# Maximum zone-centre phonon frequency without LO shift and longitudinal speed of sound of crystals that contain selenium

Below are 12 crystals that contain selenium with their maximum zone-centre phonon frequency without LO shift and longitudinal speed of sound. All values were calculated with PET-OMat-S using UPET.

```
crystal       structure  max. phonon at Γ, no LO shift (cm⁻¹)  longitudinal speed of sound (km/s)
Cd6Te3SeS2         P31m                                245.33                                 3.3
Mg3HgSe2S2         Cmm2                                317.80                                 4.2
HgSe        zinc blende                                114.39                                 2.8
La4Se3S           Pm-3m                                201.16                                 4.1
Mg2HgSe2S         I-4m2                                302.26                                 3.9
BaSe          rock salt                                 98.72                                 3.6
Zn5HgSe2S4         P3m1                                319.49                                 4.4
PtSnSe4            Imma                                219.69                                 3.2
MnCrSe2           P-3m1                                212.88                                 3.6
LiPSe2           P4/mmm                                344.50                                 4.8
Hg5SeS4           I-4m2                                246.74                                 3.1
Pb7TeSe6           C2/m                                134.80                                 3.0
```

Crystals with a higher maximum zone-centre phonon frequency without LO shift mostly have a higher longitudinal speed of sound as well. The tendency fails for Hg5SeS4 and La4Se3S. Although Hg5SeS4 has the higher maximum zone-centre phonon frequency without LO shift (246.74 cm⁻¹ against 201.16 cm⁻¹), its longitudinal speed of sound is lower (3.1 km/s against 4.1 km/s). Caution: not every crystal here is known to be makeable, and some exist only on paper.